### Band gap and Debye temperature of crystals that contain indium

Below are 10 crystals that contain indium with their band gap and Debye temperature. The values come from PBE calculations run in the unnamed plane-wave code.

| crystal | structure | band gap (eV) | elastic Debye temperature (K) |
|---|---|---|---|
| Sc3InN4 | Pm-3m | 0.51 | 712.2 |
| AlInO3 | R3m | 2.05 | 580.3 |
| LuIn3 | Cu3Au type | 0.00 | 187.5 |
| AlInBiAs | R3m | 0.00 | 211.2 |
| In2SbP | R-3m | 0.00 | 206.0 |
| GaInP2 | R3m | 0.53 | 342.9 |
| ScIn3O6 | R3 | 2.02 | 451.8 |
| InP | rock salt | 0.00 | 301.5 |
| ScInCu2O4 | P-3m1 | 0.63 | 390.3 |
| InAuSb2 | P-4m2 | 0.00 | 102.7 |

Where the band gap is larger, the Debye temperature is mostly higher too. Not every crystal fits. ScIn3O6 has the larger band gap (2.02 eV, against 0.51 eV for Sc3InN4) but the lower Debye temperature (451.8 K, against 712.2 K). The mean band gap is 1.57 eV for the 3 crystals that contain oxygen and 0.15 eV for all others.